### The band gap and effective electron mass of crystals that contain gallium

For 10 crystals that contain gallium we have calculated the band gap and effective electron mass with r2SCAN, using VASP, and the results are collected in the following table. The crystal structures used here had been relaxed beforehand with PBEsol. We should add that the mean atomic mass does not come from the calculations, since it is fixed by the chemical formula alone.

```
crystal,structure,band gap (eV),mean atomic mass (u),electron mass (mₑ)
Mg3GaInO6,R3m,2.76,32,0.320
Mg2Ga3InO8,R-3m,3.36,36,0.294
Ga3AlN4,R3m,2.61,37,0.206
Sc2GaInO6,P-3m1,2.75,37,0.314
GaIn3Cu4O8,P2/m,0.71,50,0.484
Al3Ga4As6P,I-4m2,1.52,60,0.153
Al3GaSe6,R3,1.24,62,0.108
Ga3AlAs4,R3m,1.16,67,0.070
Al2GaSb2As,Cm,1.10,74,0.199
Ga5SbAs4,I-4m2,0.58,77,0.041
```

The band gap is largest for Mg2Ga3InO8, where it reaches 3.36 eV, and smallest for Ga5SbAs4, where it comes to 0.58 eV. The table suggests that the mean atomic mass generally runs against the band gap: crystals whose band gap is larger mostly have a mean atomic mass that is lower.

Looking closely, Al3GaSe6 and GaIn3Cu4O8 do not fit the pattern. The band gap is 1.24 eV for Al3GaSe6 and 0.71 eV for GaIn3Cu4O8, while the mean atomic mass is 62 u for Al3GaSe6 and 50 u for GaIn3Cu4O8, so the mean atomic mass of Al3GaSe6 is higher. Among the crystals, 4 contain arsenic. Their band gap averages 1.09 eV, and that of the others averages 2.24 eV.

We should keep in mind that such calculations say nothing about whether every one of these crystals can be made. Some of them are known only on paper.